The volume per atom, transverse speed of sound and Young's modulus of crystals that contain osmium, as calculated

Listed below are 10 crystals that contain osmium with their volume per atom, transverse speed of sound and Young's modulus. All values were calculated with PBE in the unnamed plane-wave code.

```
crystal      structure  volume per atom (Å³)  transverse speed of sound (km/s)  Young's modulus (GPa)
OsS2              Pa-3                 15.13                              3.87                 337.25
OsAsP           Pmn2_1                 16.14                              3.64                 324.73
OsO3         ReO3 type                 13.27                              4.01                 306.59
OsAs2             Pnnm                 17.39                              3.32                 288.22
K2OsMoO6        P4/mmm                 12.16                              4.19                 277.24
OsSbP           Pmn2_1                 18.34                              3.25                 266.39
NbOsO4            Cmmm                 11.45                              3.44                 263.01
OsBiP           Pmn2_1                 19.65                              2.60                 203.73
Ti8Mn4BeOs3      Pm-3m                 13.88                              2.79                 184.49
Ti8Mn4Be3Os      Pm-3m                 13.36                              2.98                 152.30
```

The Young's modulus ranges from 152.30 GPa for Ti8Mn4Be3Os to 337.25 GPa for OsS2. A tendency can be seen for the Young's modulus to be higher where the transverse speed of sound is higher. An exception is seen with K2OsMoO6 and OsAsP: K2OsMoO6 has the higher transverse speed of sound (4.19 km/s against 3.64 km/s), yet its Young's modulus (277.24 GPa) is lower than that of OsAsP (324.73 GPa). When one element is exchanged for heavier members of the same group, as in OsAsP 324.73 GPa, OsSbP 266.39 GPa, OsBiP 203.73 GPa, the Young's modulus falls at each step.